### Distance to the site's neighbours, maximum gap near the Fermi level and change in volume per atom calculated for point defects in crystals that contain germanium

We consider 14 point defects in crystals that contain germanium. Their distance to the site's neighbours, maximum gap near the Fermi level and change in volume per atom were calculated at the PBEsol level with VASP and are listed in the table.

| crystal | crystal structure | defect | mean distance to neighbours (Å) | max. gap near the Fermi level (eV) | change in volume (%) |
|---|---|---|---|---|---|
| Si3Ge2SnN8 | Pm | Cr-doped, cell of 28 atoms | 1.835 | 0.7 | 0.3 |
| SiGe2SnO8 | Imm2 | 16.7% B | 1.909 | 1.7 | 0.4 |
| Si2GeN4 | Imma | Al-doped, cell of 28 atoms | 1.965 | 2.1 | -0.5 |
| Si3GeO8 | Cmmm | Ag-doped, cell of 24 atoms | 1.999 | 2.1 | 5.6 |
| Hf2GeSnO8 | Immm | Ta-doped, cell of 36 atoms | 2.007 | 1.9 | 0.2 |
| SiGe | zinc blende | B-doped, cell of 32 atoms | 2.117 | 0.4 | -2.7 |
| Si5GeN8 | Cc | Ce-doped, cell of 28 atoms | 2.170 | 1.5 | 4.7 |
| Mg2SiGeN4 | Pc | Bi-doped, cell of 32 atoms | 2.197 | 1.5 | 4.0 |
| ZnGeN2 | R-3m | Mg-doped, cell of 28 atoms | 2.213 | 0.9 | 0.0 |
| ZnAg2GeS4 | I-4 | Ga-doped, cell of 32 atoms | 2.272 | 0.9 | -0.1 |
| GeSnN2 | Ima2 | In-doped, cell of 32 atoms | 2.299 | 0.3 | -0.3 |
| SiGe3 | R3m | Ga-doped, cell of 28 atoms | 2.407 | 0.2 | 0.1 |
| Si4Ge5Sn | Cm | Al-doped, cell of 30 atoms | 2.459 | 0.2 | 0.6 |
| Si5Ge | I-4m2 | Mg-doped, cell of 30 atoms | 2.569 | 0.3 | 1.9 |

The maximum gap near the Fermi level does not follow the change in volume per atom in any evident way here. The change in volume per atom ranges from -2.7 % for B-doped SiGe to 5.6 % for Ag-doped Si3GeO8.